For 7 point defects in crystals that contain palladium, change in volume per atom and substitution energy as calculated with PBEsol using VASP 6.6.1.

```
crystal,crystal structure,defect,change in volume (%),substitution energy (eV)
K2PdCl4,P4/mmm,"Bi-doped, cell of 28 atoms",1.90,-0.270
CoNiPdSi6,P3m1,"Ru-doped, cell of 36 atoms",1.21,-0.057
Pd2Si,antifluorite,"Ag-doped, cell of 24 atoms",1.02,1.571
MgAuPd6,P4/mmm,"Ag-doped, cell of 32 atoms",0.46,0.044
Al3Pd2,C2/m,"Ag-doped, −1.5% biaxial strain in the (11-20) plane, cell of 30 atoms",0.45,1.731
Cd3Pd,Cu3Au type,"Co-doped, cell of 32 atoms",-0.62,1.845
LiGaPdCl6,P-31c,"Co-doped, cell of 36 atoms",-1.98,1.525
```

Of all entries, Bi-doped K2PdCl4 has the largest change in volume per atom and Co-doped LiGaPdCl6 the smallest change in volume per atom, with 1.90 % and −1.98 %. Crystals with a higher substitution energy mostly have a smaller change in volume per atom. An exception is Ag-doped Al3Pd2: its substitution energy is higher than that of Co-doped LiGaPdCl6 (1.731 eV against 1.525 eV), yet its change in volume per atom is larger (0.45 % against −1.98 %).

All defects are neutral. Energies assume exchange of atoms with the pure elements.